Crystals that contain bromine and their calculated electronic permittivity, minimum optical phonon frequency and formation energy

The table below lists the electronic permittivity, minimum optical phonon frequency and formation energy of 10 crystals that contain bromine, which we calculate with PBEsol in the unnamed plane-wave code.

```
crystal      structure  electronic relative permittivity  min. optical phonon at Γ (cm⁻¹)  formation energy (eV/atom)
K4BrCl3           R-3m                              2.45                            51.02                      −1.961
Cs5RbBr6         P-3m1                              2.65                            20.89                      −1.896
Rb4Br3Cl         Im-3m                              2.93                            25.01                      −1.859
Na4AgBr2F3        Immm                              2.82                           −96.89                      −1.829
Li6BrClO2       P4/mmm                              3.46                           111.98                      −1.817
Na3BrCl2         P-6m2                              2.69                            62.07                      −1.748
Cs2PtBr3F3        Fmm2                              3.12                           −35.57                      −1.654
RbKAl2Br8         Cmmm                              3.58                           −39.35                      −1.373
Cd3Br2Cl2F2       Fmmm                              3.15                           −32.00                      −1.292
LiCuHBr           P3m1                              7.47                          −141.59                      −0.366
```

In most cases, a crystal with a higher electronic permittivity also has a higher formation energy. Rb4Br3Cl and Na3BrCl2 go against this tendency: Rb4Br3Cl has the higher electronic permittivity (2.93 against 2.69), yet its formation energy is lower (−1.859 eV/atom against −1.748 eV/atom).

Negative entries in the phonon table represent imaginary frequencies. Where such a value appears, the structure is unstable in the form given.